**Distance to the site's neighbours, change in volume per atom and density of states near the Fermi level of point defects in crystals that contain nickel**

Using VASP and PBEsol, we calculated the distance to the site's neighbours, change in volume per atom and density of states near the Fermi level of 8 point defects in crystals that contain nickel, and the table that follows lists them for each crystal.

```
crystal     crystal structure                      defect  mean distance to neighbours (Å)  change in volume (%)  DOS within 0.4 eV of the Fermi level (states/eV per atom)
Co2NiRuSi8             P4/mmm  Ga-doped, cell of 24 atoms                             2.52                   3.9                                                        0.3
KNi2Sb2P2                Immm                      25% Al                             2.36                   4.3                                                        0.4
NiPtSi2                  P4mm                    12.5% Pb                             2.79                   3.9                                                        0.4
Cd3Ni              Cu3Au type                    4.17% Au                             2.87                  -0.6                                                        0.5
MnNiP                   P-62m                    11.1% Se                             2.35                   1.7                                                        0.7
Fe2CoNi                P4/mmm                    12.5% Ga                             2.51                   0.2                                                        1.0
Sc6NiTe2                P-62m  Se-doped, cell of 27 atoms                             2.92                  -1.5                                                        1.1
Co3Ni3Pt2                P4mm                    16.7% Zn                             2.59                   1.4                                                        1.2
```

The density of states near the Fermi level is highest for Co3Ni3Pt2 with 16.7% Zn, at 1.2 states/eV per atom, and lowest for Ga-doped Co2NiRuSi8, at 0.3 states/eV per atom. On the whole, the density of states near the Fermi level falls as the change in volume per atom rises: where the change in volume per atom is larger, the density of states near the Fermi level is usually lower. Not every pair follows the trend. Compare Co3Ni3Pt2 with 16.7% Zn and Cd3Ni with 4.17% Au: the change in volume per atom is 1.4 % for Co3Ni3Pt2 with 16.7% Zn and -0.6 % for Cd3Ni with 4.17% Au, while the density of states near the Fermi level is 1.2 states/eV per atom and 0.5 states/eV per atom, so here the density of states near the Fermi level is higher for the crystal whose change in volume per atom is larger.